Crystals that contain germanium: bulk modulus and shear modulus

For 15 crystals that contain germanium, bulk modulus and shear modulus were calculated with r2SCAN, using the unnamed plane-wave code. The results are tabulated below.

| crystal | structure | bulk modulus (GPa) | shear modulus (GPa) |
|---|---|---|---|
| HfGeO4 | P-42_1m | 231.05 | 122.85 |
| Ti2GeSnO8 | Immm | 225.99 | 114.43 |
| Co4SiGe3 | R3 | 189.63 | 95.12 |
| Si3Ge | R3m | 90.93 | 66.30 |
| Zn3SiGe2P6 | C2 | 87.88 | 56.27 |
| PdRuGe | half-Heusler | 187.89 | 53.58 |
| Si2Ge3Sn | P3m1 | 71.41 | 51.32 |
| Sc2Au2GeSn | P-4m2 | 103.52 | 48.67 |
| SiGe6Sn4C | Cm | 66.53 | 43.59 |
| Ca6SiGeN2 | Fm-3m | 61.55 | 41.69 |
| ZnGeSbP | I2_12_12_1 | 64.88 | 40.00 |
| ZnCu2GeS4 | I-42m | 83.29 | 37.10 |
| Mn4GeTe5 | R-3m | 55.47 | 32.07 |
| Ge4TeSe3 | R3m | 33.15 | 20.39 |
| GeO2 | I-42d | 28.09 | 18.94 |

The table shows a tendency for bulk modulus to follow shear modulus. Crystals with a higher shear modulus mostly have a higher bulk modulus. An exception: Si3Ge has a higher shear modulus than PdRuGe (66.30 GPa, 53.58 GPa), while its bulk modulus of 90.93 GPa is lower than the 187.89 GPa of PdRuGe. Averaged over the 3 crystals that contain oxygen, bulk modulus is 161.71 GPa. Over the remaining crystals it is 91.34 GPa. The highest bulk modulus in the table belongs to HfGeO4 (231.05 GPa), the lowest to GeO2 (28.09 GPa).